A table of effective electron mass, minimum direct gap and volume per atom for crystals of space group Fm-3m

Below are the effective electron mass, minimum direct gap and volume per atom of 8 crystals of space group Fm-3m. All values were calculated with PBEsol in ABINIT.

```
crystal    electron mass (mₑ)  minimum direct gap (eV)  volume per atom (Å³)
Li3Sb                   0.367                      2.4                17.110
K2TaNbO6                0.388                      1.8                12.619
Rb2TaNbO6               0.389                      1.7                12.998
Ba2ZrSnO6               0.457                      4.1                14.339
BaSrHf2O6               0.457                      3.7                14.008
Ba2TiSnO6               0.468                      3.0                13.294
BaCaTi2O6               0.543                      1.8                12.034
Ba2ZnMoO6               1.419                      2.4                13.123
```

As a tendency, the volume per atom increases with the minimum direct gap, so crystals with a larger minimum direct gap mostly show a larger volume per atom. Compared with Li3Sb, BaSrHf2O6 has a larger minimum direct gap (3.7 eV against 2.4 eV) but a smaller volume per atom (14.008 Å³ against 17.110 Å³), which runs against the trend. Among these crystals, the volume per atom is largest for Li3Sb (17.110 Å³) and smallest for BaCaTi2O6 (12.034 Å³).